The following table holds the elastic constant C13, density, mean nearest-neighbour distance and elastic constant C33 of 8 crystals that contain zinc. The values come from calculations in MACE 0.3.16 with MACE-MPA-0+D3(BJ).

| crystal | C13 (GPa) | density (g/cm³) | mean nearest-neighbour distance (Å) | C33 (GPa) |
|---|---|---|---|---|
| Mg3ZnSe4 (P3m1) | 34 | 3.727 | 2.5267 | 90.74 |
| ZnS (wurtzite) | 45 | 4.142 | 2.3322 | 142.26 |
| ScZnAlO4 (R3m) | 95 | 4.197 | 1.9690 | 270.77 |
| MgZnSe2 (P6_3mc) | 37 | 4.197 | 2.4879 | 92.88 |
| Cs2Zn3TeN2 (P6/mmm) | 1 | 4.441 | 2.4302 | 48.68 |
| Zn2Cd4SeS5 (P3m1) | 42 | 4.767 | 2.4541 | 106.83 |
| Zn2Al2CdO6 (R3m) | 110 | 5.267 | 1.9559 | 318.10 |
| MgHf2ZnO6 (R3) | 92 | 7.763 | 2.0392 | 215.67 |

Sorted by elastic constant C33, the crystals appear in exactly the same order as sorted by elastic constant C13, without exception. Splitting the table gives 3 crystals that contain oxygen, with a mean elastic constant C33 of 268.18 GPa. The other crystals average 96.28 GPa. The elastic constant C33 is highest for Zn2Al2CdO6, at 318.10 GPa, and lowest for Cs2Zn3TeN2, at 48.68 GPa.